For 9 crystals of space group I-42d, the bulk modulus and lattice parameter a were calculated with PBE, using the unnamed plane-wave code, and the results are collected in the following table.

```
crystal  bulk modulus (GPa)  a (Å)
MnCdTe2                  37   6.47
SnSe2                    10   6.30
In2AsP                   54   6.07
GeSe2                    15   6.07
SiSe2                    19   5.98
CdSnP2                   57   5.98
InAgS2                   52   5.93
AlCuSe2                  64   5.65
ZnSiP2                   84   5.42
```

At one end of the range lies ZnSiP2, whose bulk modulus of 84 GPa is the highest in the table. At the other end lies SnSe2, with 10 GPa. If the crystals are compared pairwise, the one with the larger lattice parameter a mostly has the lower bulk modulus. An exception to this is found in MnCdTe2 and GeSe2. The lattice parameter a of MnCdTe2 is larger (6.47 Å against 6.07 Å), yet its bulk modulus is higher, at 37 GPa compared with 15 GPa.